### Defect formation energy and density of states near the Fermi level across a set of point defects in crystals that contain aluminium

Here are the defect formation energy and density of states near the Fermi level I got for 13 point defects in crystals that contain aluminium. All values were calculated in VASP with r2SCAN.

```
crystal    crystal structure                                             defect  defect formation energy (eV)  DOS within 0.4 eV of the Fermi level (states/eV per atom)
Th3Al2                P4/mbm                  Th interstitial, cell of 31 atoms                         2.773                                                      0.962
NbAlRu2              Heusler                       Nb vacancy, cell of 31 atoms                         5.133                                                      0.411
Al2NiPt               I4/mmm  Ni-on-Al antisite (site 2 of 2), cell of 32 atoms                         1.368                                                      0.446
Hf2AlN              P6_3/mmc                   H interstitial, cell of 33 atoms                        -0.068                                                      0.321
AlCoCu                  P3m1                       Cu vacancy, cell of 26 atoms                         1.319                                                      0.518
AlPd6BBi                 P-6        Pd vacancy (10-fold site), cell of 26 atoms                         1.360                                                      0.336
Ti4Nb3Al9             P4/mmm  Al-on-Ti antisite (site 2 of 3), cell of 32 atoms                         0.093                                                      0.549
AlIr3             Cu3Au type                Al-on-Ir antisite, cell of 32 atoms                         0.421                                                      0.875
AlIr                    R-3m                       Al vacancy, cell of 31 atoms                         2.140                                                      0.489
TaNb3Al12               P2/m  Nb-on-Al antisite (site 6 of 6), cell of 32 atoms                         1.315                                                      0.224
AlMoB                   Cmcm                 Al-on-B antisite, cell of 30 atoms                         2.719                                                      0.200
TiAl2                   Pmmn                Al-on-Ti antisite, cell of 24 atoms                        -0.476                                                      0.597
Al3Ru4Mo              I4/mmm                Ru-on-Mo antisite, cell of 32 atoms                         1.627                                                      0.537
```

The density of states near the Fermi level ranged from 0.200 states/eV per atom for the Al-on-B antisite in AlMoB up to 0.962 states/eV per atom for the Th interstitial in Th3Al2. I could not see any clear link between the defect formation energy and the density of states near the Fermi level in these results. The defects were neutral, and their energies were for atoms exchanged with the pure elements.